## Germanium-doped crystals: calculated distance to the site's neighbours, substitution energy and change in volume per atom

I calculated the distance to the site's neighbours, substitution energy and change in volume per atom of 10 germanium-doped crystals with MACE-MPA-0 in MACE 0.3.16 and list the results in the table below.

```
crystal   crystal structure                                                                defect  mean distance to neighbours (Å)  substitution energy (eV)  change in volume (%)
AlN                wurtzite  Ge-doped, −1.5% biaxial strain in the (0001) plane, cell of 36 atoms                             1.89                      3.22                   0.9
Fe5SiB2              I4/mcm                                            Ge-doped, cell of 32 atoms                             2.42                      1.00                   1.3
NbAl3                I4/mmm                                            Ge-doped, cell of 36 atoms                             2.82                      0.43                  -0.1
In3SbAs2              I-4m2                                            Ge-doped, cell of 30 atoms                             2.65                      0.42                  -1.4
NaAlSi               P4/nmm                                            Ge-doped, cell of 24 atoms                             2.62                     -0.34                   0.2
ScInN2               P4/mmm                                            Ge-doped, cell of 32 atoms                             2.51                      4.87                   4.8
NiSi                   Pnma                                            Ge-doped, cell of 32 atoms                             2.48                      0.45                   0.8
CaMg2Bi2              P-3m1                                            Ge-doped, cell of 30 atoms                             2.92                      0.51                  -1.5
AlGa7As8                 Pm                                            Ge-doped, cell of 32 atoms                             2.45                      0.97                   0.3
Al2PN                  R-3m                                            Ge-doped, cell of 28 atoms                             2.56                      0.87                   3.2
```

In general, the substitution energy is higher where the change in volume per atom is larger, although the trend is not strict. An exception: Ge-doped NaAlSi has a larger change in volume per atom than Ge-doped CaMg2Bi2 (0.2 % against -1.5 %), yet its substitution energy of -0.34 eV is lower than the 0.51 eV of Ge-doped CaMg2Bi2. The tendency fails as well for Ge-doped Al2PN against Ge-doped AlN: the change in volume per atom is larger for Ge-doped Al2PN (3.2 % vs. 0.9 %), but the substitution energy of Ge-doped Al2PN is lower (0.87 eV vs. 3.22 eV). I find a mean change in volume per atom of 3.0 % for the 3 crystals that contain nitrogen, and of -0.1 % for all others.

All defects are neutral, and their energies refer to atoms exchanged with the pure elements.